Calculations with PET-MAD-S 1.6 in UPET gave the change in volume per atom and distance to the site's neighbours shown below for 11 point defects in crystals that contain boron.

| crystal | crystal structure | defect | change in volume (%) | mean distance to neighbours (Å) |
|---|---|---|---|---|
| YB6 | Pm-3m | P-doped, cell of 56 atoms | 2.5 | 1.863 |
| V2B3 | Cmcm | 8.33% C | -0.8 | 1.669 |
| LaB6 | Pm-3m | 8.33% Al | 9.4 | 2.025 |
| B6AsP5 | Cm | Se-doped, cell of 24 atoms | 1.8 | 2.089 |
| HfTaB2 | P4/mmm | Si-doped, cell of 32 atoms | 2.2 | 2.484 |
| VB2 | P6/mmm | P-doped, cell of 24 atoms | 4.6 | 1.860 |
| AlGa2BAs4 | P3m1 | Ge-doped, cell of 72 atoms | 0.0 | 2.422 |
| AlB2 | P6/mmm | Cu-doped, cell of 24 atoms | -0.2 | 2.379 |
| CaB6 | Pm-3m | Sr-doped, cell of 28 atoms | 1.1 | 3.051 |
| ThTiB4 | Cmmm | 12.5% C | -2.6 | 1.843 |
| ZrB2 | P6/mmm | Mo-doped, cell of 54 atoms | -0.8 | 2.526 |

For these crystals, the distance to the site's neighbours is not a useful indicator of the change in volume per atom. P-doped YB6 and ThTiB4 with 12.5% C have nearly the same distance to the site's neighbours (1.863 Å and 1.843 Å) but clearly different changes in volume per atom (2.5 % and -2.6 %). The change in volume per atom ranges from -2.6 % for ThTiB4 with 12.5% C to 9.4 % for LaB6 with 8.33% Al.